## Crystals that contain gallium, calculated effective hole mass and mean nearest-neighbour distance

Listed below are 6 crystals that contain gallium with their effective hole mass and mean nearest-neighbour distance, as computed with PBE+D3(BJ) in VASP. Unlike the other columns, the mean atomic mass is obtained directly from the formula and not from the calculations.

```
crystal    structure  mean atomic mass (u)  hole mass (mₑ)  mean nearest-neighbour distance (Å)
NaGaBr4         Cmcm                  68.7           2.027                                 2.46
AlGaIn2O6         R3                  42.2           1.689                                 1.97
Sr6AlGaN6        P-6                  50.5           1.453                                 2.17
GaB3PN3         P3m1                  21.9           0.562                                 1.70
Ga3Se2S           Cm                  66.5           0.270                                 2.41
Ga4TeSeS2       P3m1                  68.7           0.243                                 2.44
```

No clear relation between the effective hole mass and the mean atomic mass is apparent in the table. Of the crystals listed, NaGaBr4 has the largest effective hole mass (2.027 mₑ) and Ga4TeSeS2 the smallest (0.243 mₑ).